Calculated density, volume per atom, Debye temperature and minimum direct gap of crystals of four elements

This table lists 7 crystals of four elements together with their density, volume per atom, Debye temperature and minimum direct gap, each computed with PBE+D3 as implemented in CP2K.

```
crystal	density (g/cm³)	volume per atom (Å³)	elastic Debye temperature (K)	minimum direct gap (eV)
Al2Ga3Sb3P2 (Imm2)	4.45	25.76	320.2	0.3
Cd3Bi2S2Cl8 (C2/m)	4.55	26.82	174.8	2.7
CaLi4Se2I2 (P4/mmm)	3.40	26.04	210.1	2.5
SrLi4Se2I2 (P4/mmm)	3.54	27.50	198.0	2.2
Al4Sb2AsP (Pm)	3.71	25.58	352.3	0.8
Li4PbSe2I2 (P4/mmm)	4.36	27.38	177.9	0.8
BaLi4Se2I2 (P4/mmm)	3.60	29.55	179.7	1.4
```

A higher Debye temperature is, for the most part, accompanied by a smaller volume per atom. Comparing SrLi4Se2I2 with Cd3Bi2S2Cl8 illustrates a departure from the trend. With a Debye temperature of 198.0 K against 174.8 K, SrLi4Se2I2 might be expected to follow the pattern, yet its volume per atom of 27.50 Å³ is larger than the 26.82 Å³ found for Cd3Bi2S2Cl8. The mean Debye temperature is 191.4 K for the 4 crystals that contain selenium and 282.4 K for all others. The Debye temperature declines consistently through CaLi4Se2I2 210.1 K, SrLi4Se2I2 198.0 K, BaLi4Se2I2 179.7 K, a sequence in which only one element changes, down a single group.